This table holds calculated values for 6 crystals of space group P-43m that contain nitrogen. It gives their density and lattice parameter a. r2SCAN+D3(BJ) in GPAW was used. Mean atomic mass is fixed by the formula. It is not an output of the calculations.

```
crystal  density (g/cm³)  mean atomic mass (u)  a (Å)
Al4PN3               3.0                 22.62   4.64
B4PN3                3.3                 14.53   3.87
Al3BN4               3.3                 18.47   4.19
Ga3AlN4              5.4                 36.52   4.49
Ga4PN3               5.4                 43.99   4.76
In4PN3               6.3                 66.53   5.20
```

The lattice parameter a and the mean atomic mass tend to rise together. A larger lattice parameter a mostly goes with a higher mean atomic mass. Al4PN3 is an exception. Its lattice parameter a is larger than that of Ga3AlN4 (4.64 Å against 4.49 Å). But its mean atomic mass is lower: 22.62 u against 36.52 u. The lattice parameter a is largest for In4PN3 (5.20 Å) and smallest for B4PN3 (3.87 Å).